The table below lists the calculated electron affinity and band gap of 12 sheets that contain bismuth, obtained with PBE+D3(BJ) in Quantum ESPRESSO 7.5.

```
crystal,form,electron affinity (eV),band gap (eV)
BiSb3Te3Se3,2 layers,4.75,0.34
Bi2Te3,3 layers,4.44,0.47
Bi4Sb2Te9,2 layers,4.37,0.49
Bi2Sb4Te3Se6,2 layers,4.69,0.52
Bi4Te4SeS,2 layers,4.54,0.55
BiSb5Te9,single layer,4.19,0.78
Bi3SbTe6,single layer,4.31,0.93
BiIO,single layer,4.66,1.60
BiSbBr6,3 layers,4.24,2.44
BiI3,2 layers,3.92,2.45
BiClO,3 layers,4.85,2.65
NaBiCl4,single layer,4.72,2.85
```

Reading down the column, NaBiCl4 has the largest band gap, 2.85 eV, and BiSb3Te3Se3 the smallest, 0.34 eV. Plotted against each other, band gap and electron affinity would show no clear trend in this table.